For each of 10 crystals of space group R3m, the longitudinal speed of sound, elastic constant C12 and elastic constant C33 were calculated with PET-OMat-S, using UPET, and are entered in the table.

```
crystal     longitudinal speed of sound (km/s)  C12 (GPa)  C33 (GPa)
LiIn3Pt2                                   3.2      66.54       94.8
AlGa6As4N3                                 5.0      54.04      181.7
Nb3V3Ru2                                   6.0     155.89      282.5
In4AuSb5                                   3.0      31.83       59.6
InAuSb2                                    2.7      37.78       52.1
Al2Cu2Ag                                   4.7      99.99      213.0
SiSn2Pb                                    3.3      24.30       74.3
Al4PN3                                     9.1      68.11      330.8
ZrHf2N2                                    5.4      96.79      336.3
ZrVWC2                                     6.3     107.89      392.5
```

Range of longitudinal speed of sound: from 2.7 km/s for InAuSb2 up to 9.1 km/s for Al4PN3. Most crystals with a higher longitudinal speed of sound have a higher elastic constant C33 too, but the trend is not strict. The trend fails for AlGa6As4N3 and Al2Cu2Ag. Although the longitudinal speed of sound of AlGa6As4N3 is higher (5.0 km/s, against 4.7 km/s), its elastic constant C33 is lower, at 181.7 GPa against 213.0 GPa.